Crystals that contain silver: Fermi velocity and density of states near the Fermi level

We ran PBE calculations in Quantum ESPRESSO on 14 crystals that contain silver, and what you see in the table are the resulting Fermi velocity and density of states near the Fermi level. We took the structures as relaxed with PBEsol and then ran the calculations on them. The mean atomic mass column is just worked out from the formula of each crystal.

| crystal | structure | mean Fermi velocity (×10⁵ m/s) | DOS within 0.2 eV of the Fermi level (states/eV per atom) | mean atomic mass (u) |
|---|---|---|---|---|
| CoAg | Cmmm | 3.15 | 1.11 | 83 |
| AgPd3 | Cmmm | 3.41 | 1.08 | 107 |
| FeAgO2 | R-3m | 1.16 | 0.85 | 49 |
| Ni2AgGe | Heusler | 5.66 | 0.58 | 74 |
| Ni2AgSn | Heusler | 6.31 | 0.55 | 86 |
| Ni2AgSi | Heusler | 6.14 | 0.53 | 63 |
| NiCu2Ag | P4/mmm | 4.89 | 0.50 | 73 |
| Al3Ag | Cu3Au type | 12.94 | 0.34 | 47 |
| Cu2AgPt | R-3m | 8.99 | 0.33 | 108 |
| LiInAgPd | F-43m | 10.65 | 0.33 | 84 |
| AlAg | R-3m | 10.06 | 0.32 | 67 |
| Ag3Sb | Pmm2 | 9.21 | 0.28 | 111 |
| Al2CuAg | P-6m2 | 8.57 | 0.25 | 56 |
| MgAgSb | half-Heusler | 7.21 | 0.16 | 85 |

Now compare density of states near the Fermi level with Fermi velocity: crystals with a higher density of states near the Fermi level mostly have a lower Fermi velocity. Against the trend, Al3Ag has a higher density of states near the Fermi level than MgAgSb, 0.34 states/eV per atom against 0.16 states/eV per atom, and a Fermi velocity that is higher, 12.94 ×10⁵ m/s against 7.21 ×10⁵ m/s. Going by the trend, LiInAgPd has the higher density of states near the Fermi level, 0.33 states/eV per atom against 0.25 states/eV per atom for Al2CuAg, so one would expect the usual ordering in Fermi velocity. It does not hold here either, since 10.65 ×10⁵ m/s for LiInAgPd is higher than 8.57 ×10⁵ m/s for Al2CuAg.